Calculated maximum atomic spin moment and mean nearest-neighbour distance for films that contain iron

Here we collect 10 films that contain iron. For each, the maximum atomic spin moment and mean nearest-neighbour distance were calculated with PBEsol, using Quantum ESPRESSO.

| crystal | crystal structure | film | max. spin moment of an atom (μB) | mean nearest-neighbour distance (Å) |
|---|---|---|---|---|
| Be2Fe(10-10) | P6_3/mmc | 10.8 Å | 2.3 | 2.14 |
| Fe2AsI(11-20) | P-6m2 | 3.7 Å | 2.4 | 2.44 |
| FeNiB(010) | Ima2 | 10.0 Å | 2.5 | 2.04 |
| MnFe6(100) | C2/m | 4.4 Å | 2.7 | 2.38 |
| FeTe(11-20) | NiAs type | 4.0 Å | 2.9 | 2.57 |
| MnFe2Ni3(001) | P2/m | 12.2 Å | 2.9 | 2.44 |
| FeCo(100) | Cmmm | 8.3 Å | 2.9 | 2.36 |
| FeNi(11-20) | R-3m | 3.7 Å | 2.9 | 2.36 |
| Fe2CoNi(110) | – | 8 Å, Ni at the surface | 3.0 | 2.40 |
| MnFe2Ni2(110) | – | 8 Å, Mn at the surface | 3.3 | 2.36 |

If we compare the mean nearest-neighbour distance with the maximum atomic spin moment, no consistent pattern appears for these crystals. For the mean nearest-neighbour distance, the two extremes are FeTe(11-20), at 2.57 Å, and FeNiB(010), at 2.04 Å.